## Calculated change in volume per atom, density of states near the Fermi level and maximum atomic spin moment for point defects in crystals that contain iron

Calculations with r2SCAN in VASP 6.6.1 give the change in volume per atom, density of states near the Fermi level and maximum atomic spin moment of the 7 point defects in crystals that contain iron shown in the table.

```
crystal	crystal structure	defect	change in volume (%)	DOS within 0.4 eV of the Fermi level (states/eV per atom)	max. spin moment of an atom (μB)
Fe2Co3Pt3	P-4m2	25% Cu	0.2	0.61	3.3
FeCo2Ge	Heusler	25% Ni	-0.7	0.45	3.1
Fe3Co5Pd2	P3m1	16.7% Al	0.8	0.91	3.0
Fe	fcc	3.7% Co	-0.1	0.90	2.9
AlFe3	Cu3Au type	8.33% Pd	2.5	0.49	2.6
GaFe3	Cu3Au type	Sn-doped, cell of 32 atoms	1.9	0.46	2.6
HfFe2	cubic Laves	25% Ta	-1.7	0.56	2.4
```

The density of states near the Fermi level is highest for Fe3Co5Pd2 with 16.7% Al and lowest for FeCo2Ge with 25% Ni, at 0.91 states/eV per atom and 0.45 states/eV per atom respectively. No clear trend connects the density of states near the Fermi level with the maximum atomic spin moment for these crystals.